### Crystals with the cubic perovskite structure that contain bromine: band gap and mean nearest-neighbour distance

The band gap and mean nearest-neighbour distance of 16 crystals with the cubic perovskite structure that contain bromine were calculated with PBEsol in VASP 6.6.1 and are tabulated below.

<table>
<tr><th>crystal</th><th>band gap (eV)</th><th>mean nearest-neighbour distance (Å)</th></tr>
<tr><td>KCrBr3</td><td>0.000</td><td>2.80</td></tr>
<tr><td>CsScBr3</td><td>0.000</td><td>2.90</td></tr>
<tr><td>RbCdBr3</td><td>0.698</td><td>2.96</td></tr>
<tr><td>CsGeBr3</td><td>0.316</td><td>2.96</td></tr>
<tr><td>TlHgBr3</td><td>0.000</td><td>2.96</td></tr>
<tr><td>NaHgBr3</td><td>0.000</td><td>2.97</td></tr>
<tr><td>CsCdBr3</td><td>0.683</td><td>2.97</td></tr>
<tr><td>KHgBr3</td><td>0.000</td><td>2.98</td></tr>
<tr><td>RbHgBr3</td><td>0.000</td><td>2.99</td></tr>
<tr><td>CsHgBr3</td><td>0.000</td><td>3.00</td></tr>
<tr><td>CsCaBr3</td><td>4.389</td><td>3.06</td></tr>
<tr><td>TlPbBr3</td><td>1.375</td><td>3.15</td></tr>
<tr><td>RbPbBr3</td><td>1.427</td><td>3.17</td></tr>
<tr><td>KPbBr3</td><td>1.431</td><td>3.17</td></tr>
<tr><td>CsPbBr3</td><td>1.430</td><td>3.18</td></tr>
<tr><td>CsSrBr3</td><td>4.161</td><td>3.20</td></tr>
</table>

CsSrBr3 has the largest mean nearest-neighbour distance in the table, at 3.20 Å, and KCrBr3 the smallest, at 2.80 Å. In most cases the mean nearest-neighbour distance is larger where the band gap is larger. The tendency does not hold for RbCdBr3 and CsHgBr3: the band gap of RbCdBr3 is larger (0.698 eV against 0.000 eV), while its mean nearest-neighbour distance is smaller (2.96 Å against 3.00 Å). The comparison of CsGeBr3 with KHgBr3 also runs counter to the tendency. The band gap of CsGeBr3 is larger (0.316 eV against 0.000 eV), while its mean nearest-neighbour distance (2.96 Å) is smaller than that of KHgBr3 (2.98 Å). Along NaHgBr3 2.97 Å, KHgBr3 2.98 Å, RbHgBr3 2.99 Å, CsHgBr3 3.00 Å, with one element descending its group, the mean nearest-neighbour distance grows at every step.